### Computed width of the top valence band and band gap of crystals that contain nitrogen

The table lists the width of the top valence band and band gap of 6 crystals that contain nitrogen, calculated with r2SCAN in the unnamed code. The mean atomic mass is not a calculated result but follows directly from the chemical formula.

```
crystal,structure,top valence band width (eV),band gap (eV),mean atomic mass (u)
CsVN2,Fd-3m,1.3,0.8,52.97
Li3N,P6/mmm,1.1,1.5,8.71
Sr3SbN,Pm-3m,1.7,0.6,79.73
BN,zinc blende,6.7,5.0,12.41
AlN,zinc blende,2.7,3.9,20.49
YN,rock salt,2.3,0.6,51.46
```

A higher mean atomic mass is, in most cases, accompanied by a smaller band gap. Compared with YN, CsVN2 has a higher mean atomic mass (52.97 u against 51.46 u) but a larger band gap (0.8 eV against 0.6 eV), contrary to the trend.